This section turns to 17 crystals that contain aluminium, whose volume per atom, bulk modulus and shear modulus were computed with MACE-MPA-0 as implemented in MACE and are listed in the table that follows. Whereas the other quantities were calculated, the mean atomic mass is obtained directly from the formula of each crystal.

| crystal | structure | volume per atom (Å³) | mean atomic mass (u) | bulk modulus (GPa) | shear modulus (GPa) |
|---|---|---|---|---|---|
| AlN | zinc blende | 10.7 | 20 | 206.5 | 116 |
| YAl2GaN4 | Cm | 12.8 | 34 | 149.4 | 56 |
| Al4CoRh | P4/mmm | 15.7 | 45 | 132.6 | 68 |
| TiAlCu | Imma | 14.7 | 46 | 121.0 | 70 |
| AlInS3 | R32 | 20.0 | 48 | 82.7 | 30 |
| Al7Co4CuRh2 | Amm2 | 12.4 | 50 | 183.2 | 90 |
| Mn3Al5CdCu3 | P4mm | 13.6 | 50 | 103.6 | 34 |
| Ba4TaNbAl2O12 | I4/mmm | 13.4 | 53 | 145.8 | 94 |
| Al2GaBAs4 | Pmm2 | 21.1 | 54 | 75.6 | 34 |
| BaCaAl4Ga4 | Cmmm | 21.6 | 56 | 49.0 | 28 |
| AlGa2InAs2N2 | Pc | 17.7 | 57 | 75.4 | 33 |
| Nb2AlGa5 | Cmmm | 15.7 | 70 | 146.2 | 96 |
| TiTaAl2 | Pmmm | 16.3 | 71 | 156.3 | 69 |
| MgAlGa3CdSe8 | R3m | 23.5 | 72 | 60.3 | 20 |
| AlGa2In2Sb3As2 | Cm | 29.7 | 91 | 47.7 | 23 |
| Zn3AlInPt3 | Amm2 | 15.7 | 115 | 125.8 | 27 |
| Al2Os6C | P4/mmm | 13.6 | 134 | 283.9 | 70 |

Looking across the table, the bulk modulus is mostly lower where the volume per atom is larger, even if this does not hold for every pair of crystals. The comparison between TiTaAl2 and Mn3Al5CdCu3 does not fit this picture. The volume per atom of TiTaAl2 is 16.3 Å³, larger than the 13.6 Å³ of Mn3Al5CdCu3, but the bulk modulus of TiTaAl2 is higher, at 156.3 GPa compared with 103.6 GPa. Although the volume per atom of Ba4TaNbAl2O12 (13.4 Å³) is almost identical to that of Al2Os6C (13.6 Å³), the two differ markedly in bulk modulus, with 145.8 GPa against 283.9 GPa. For the 3 crystals that contain arsenic, the volume per atom averages 22.8 Å³, whereas for the remaining crystals it averages 15.7 Å³. The largest volume per atom in the table is found for AlGa2In2Sb3As2, namely 29.7 Å³, and the smallest for AlN, namely 10.7 Å³.